Calculations with EAM in LAMMPS supplied the minimum optical phonon frequencies shown below for 10 crystals of two elements. The mean atomic mass is not a calculated result but follows directly from the formula.

| crystal | min. optical phonon at Γ (cm⁻¹) | mean atomic mass (u) |
|---|---|---|
| Ni2Mo (P6_3/mmc) | 60.29 | 71.11 |
| Ni2Pd (P6_3/mmc) | -79.65 | 74.60 |
| Co5Pd (R32) | 111.44 | 66.85 |
| Al7Pt (Cmmm) | 81.45 | 47.99 |
| W5Mo3 (P2) | 96.51 | 150.88 |
| Co4Pd (Immm) | 92.67 | 68.43 |
| Al6Co (C2/m) | 97.92 | 31.55 |
| Ag3Pd (I4/mmm) | 117.82 | 107.51 |
| Al3Pt2 (P-3m1) | 74.82 | 94.22 |
| TiW (Cmmm) | 99.43 | 115.85 |

In this table the highest minimum optical phonon frequency belongs to Ag3Pd (117.82 cm⁻¹) and the lowest to Ni2Pd (-79.65 cm⁻¹). The minimum optical phonon frequency and the mean atomic mass show no clear relation in this table. With a minimum optical phonon frequency of 97.92 cm⁻¹, Al6Co nearly matches TiW (99.43 cm⁻¹). Its mean atomic mass of 31.55 u, however, is clearly different from the 115.85 u of TiW.

Imaginary frequencies appear in the phonon table as negative values. Any such value means that the structure is unstable in its present form.